So what's in the table: 6 crystals of space group Pmm2 that contain germanium, with effective hole mass, formation energy, band gap and volume per atom for each, worked out using PBEsol in the unnamed code.

```
crystal          hole mass (mₑ)  formation energy (eV/atom)  band gap (eV)  volume per atom (Å³)
ZrTiGePbO6                0.680                     −2.3748            1.7                 13.40
HfSi3Ge2Sn2O16            1.559                     −2.2256            2.1                  9.91
Hf3SiGe2Sn2O16            1.917                     −2.4256            1.8                 11.10
ZrHf5Ni3Pt3Ge6            0.483                     −0.8770            0.4                 17.68
ZrSiGe2O6                 0.585                     −2.1071            1.6                 12.14
Zr2Hf4Ni3Pt3Ge6           0.497                     −0.8860            0.4                 17.72
```

Volume per atom and band gap mostly pull in opposite directions in this table. It doesn't hold for ZrTiGePbO6 compared with ZrSiGe2O6. Its volume per atom is larger (13.40 Å³ against 12.14 Å³), yet its band gap, at 1.7 eV, is larger than that of ZrSiGe2O6, at 1.6 eV. Take the 3 crystals that contain silicon: mean band gap 1.8 eV. The others: mean band gap 0.8 eV. One thing to remember about PBEsol: its band gaps are usually on the small side compared with measurements.